## Computed values of density of states near the Fermi level and outward shift of the neighbours for point defects in crystals that contain tungsten

For 14 point defects in crystals that contain tungsten, the density of states near the Fermi level and outward shift of the neighbours were calculated with r2SCAN, using the unnamed plane-wave code, and the results are collected in the following table.

<table>
<tr><th>crystal</th><th>crystal structure</th><th>defect</th><th>DOS within 0.4 eV of the Fermi level (states/eV per atom)</th><th>mean outward shift of neighbours (Å)</th></tr>
<tr><td>Nb2WCN2</td><td>P3m1</td><td>Nb vacancy (next to 3 C and 3 N), cell of 23 atoms</td><td>0.195</td><td>0.064</td></tr>
<tr><td>Nb2W3</td><td>Fmmm</td><td>W vacancy (8-fold site), cell of 34 atoms</td><td>0.615</td><td>-0.044</td></tr>
<tr><td>WMoSi4C6</td><td>P3m1</td><td>C vacancy (site 5 of 6), cell of 47 atoms</td><td>0.311</td><td>-0.167</td></tr>
<tr><td>Ti3WC2</td><td>Ima2</td><td>C vacancy (next to 4 Ti and 2 W), cell of 23 atoms</td><td>0.616</td><td>0.000</td></tr>
<tr><td>TaWMo</td><td>I4mm</td><td>W vacancy, cell of 26 atoms</td><td>0.551</td><td>-0.024</td></tr>
<tr><td>W2MoSi6</td><td>C2/m</td><td>Si vacancy (next to 5 Si and 5 W), cell of 26 atoms</td><td>0.333</td><td>-0.016</td></tr>
<tr><td>Ta2W2Si7Ge</td><td>Cm</td><td>Si vacancy (site 4 of 7), cell of 35 atoms</td><td>0.253</td><td>-0.009</td></tr>
<tr><td>Ti3Al8W</td><td>Amm2</td><td>W-on-Ti antisite (site 1 of 3), cell of 36 atoms</td><td>0.480</td><td>-0.012</td></tr>
<tr><td>NbWSi2C4</td><td>P3m1</td><td>Si vacancy (site 1 of 2), cell of 31 atoms</td><td>0.385</td><td>0.208</td></tr>
<tr><td>Pt2W</td><td>Immm</td><td>Pt-on-W antisite, cell of 27 atoms</td><td>0.579</td><td>0.033</td></tr>
<tr><td>SrW4O12</td><td>Im-3m</td><td>W vacancy, cell of 33 atoms</td><td>0.333</td><td>0.116</td></tr>
<tr><td>RuWO4</td><td>P-42_1m</td><td>W vacancy, cell of 23 atoms</td><td>0.335</td><td>0.220</td></tr>
<tr><td>Ta3W2</td><td>Fmmm</td><td>Ta-on-W antisite, cell of 35 atoms</td><td>0.869</td><td>0.013</td></tr>
<tr><td>TiW</td><td>P2_1/m</td><td>Ti vacancy, cell of 31 atoms</td><td>1.145</td><td>-0.038</td></tr>
</table>

The outward shift of the neighbours ranges from -0.167 Å for the C vacancy in WMoSi4C6 to 0.220 Å for the W vacancy in RuWO4. When the density of states near the Fermi level is compared with the outward shift of the neighbours, no consistent pattern is found for these crystals. A mean outward shift of the neighbours of -0.069 Å is obtained for the 3 crystals that contain molybdenum, and one of 0.050 Å for the rest. If the Si vacancy in W2MoSi6 is compared with the W vacancy in RuWO4, the values of density of states near the Fermi level, 0.333 states/eV per atom and 0.335 states/eV per atom, are seen to be close, while those of outward shift of the neighbours, -0.016 Å and 0.220 Å, are not.